Crystals of space group P1: shear modulus, volume per atom and bulk modulus

Calculated shear modulus, volume per atom and bulk modulus for 12 crystals of space group P1. Method MACE-MPA-0, program MACE. Note on mean atomic mass: derived from the formula only.

```
crystal        shear modulus (GPa)  volume per atom (Å³)  mean atomic mass (u)  bulk modulus (GPa)
HfTiV2O8                        73                 10.98                    38                 164
SiCO4                           36                 12.49                    17                  61
Cd2Pb2Te2SeS                    11                 30.43                   126                  26
Si2GeSn3O12                     17                 16.14                    38                  24
Al5InWO12                       80                  9.98                    33                 184
AlGa7C2O8                       42                 13.87                    37                  81
Rb3KSn2I12                       2                 45.98                   114                   8
ScAlGa2O6                       59                 11.17                    31                 142
ScAlGa4In2O12                   47                 11.89                    39                 130
Ni2PdSn4                        39                 19.31                   100                  95
KLi2AuO2                        12                 16.02                    47                  29
ZrHf2Ge3N8                      49                 12.73                    56                 113
```

Rb3KSn2I12 has the largest volume per atom in the table, 45.98 Å³. Al5InWO12 has the smallest, 9.98 Å³. In most rows a larger volume per atom goes with a lower shear modulus. AlGa7C2O8 and SiCO4 go against the trend. Volume per atom: 13.87 Å³ and 12.49 Å³. Shear modulus: 42 GPa and 36 GPa, so the shear modulus of AlGa7C2O8 is higher. 8 crystals contain oxygen. Their mean volume per atom is 12.82 Å³, against 27.11 Å³ for the rest.